**Crystals that contain cobalt: mean nearest-neighbour distance, density, degree of spin polarisation near the Fermi level and Fermi velocity**

Calculated with PBEsol in GPAW: mean nearest-neighbour distance, density, degree of spin polarisation near the Fermi level and Fermi velocity of 12 crystals that contain cobalt.

| crystal | structure | mean nearest-neighbour distance (Å) | density (g/cm³) | degree of spin polarisation (%) | mean Fermi velocity (×10⁵ m/s) |
|---|---|---|---|---|---|
| Co2Pt | CdI2 type | 2.48 | 14.03 | 58 | 4.13 |
| NbCoNiIr | Pmmm | 2.60 | 13.06 | 41 | 2.89 |
| AlCo2Ir | Immm | 2.47 | 11.52 | 54 | 2.34 |
| AlCo2W | Heusler | 2.52 | 11.04 | 46 | 2.14 |
| CoPd | NiAs type | 2.60 | 10.70 | 73 | 3.33 |
| CoAg | P4/mmm | 2.64 | 10.09 | 72 | 2.90 |
| CoAg | WC type | 2.67 | 10.03 | 73 | 3.00 |
| FeCo | WC type | 2.40 | 9.57 | 10 | 2.56 |
| CoNiCu2 | Pmmm | 2.46 | 9.29 | 67 | 2.47 |
| Fe2CoGe | F-43m | 2.45 | 8.96 | 27 | 3.71 |
| BeCoNiGe | F-43m | 2.38 | 8.00 | 19 | 3.84 |
| MnCoS2 | R-3m | 2.35 | 5.45 | 45 | 3.23 |

Compare CoNiCu2 (mean nearest-neighbour distance 2.46 Å, degree of spin polarisation near the Fermi level 67 %) with Fe2CoGe (mean nearest-neighbour distance 2.45 Å, degree of spin polarisation near the Fermi level 27 %). Close in the first, clearly apart in the second. The table shows a tendency: a larger mean nearest-neighbour distance goes mostly with a higher degree of spin polarisation near the Fermi level. The tendency does not always hold. For NbCoNiIr, the mean nearest-neighbour distance is larger than for CoNiCu2 (2.60 Å against 2.46 Å), and still its degree of spin polarisation near the Fermi level is lower (41 % against 67 %).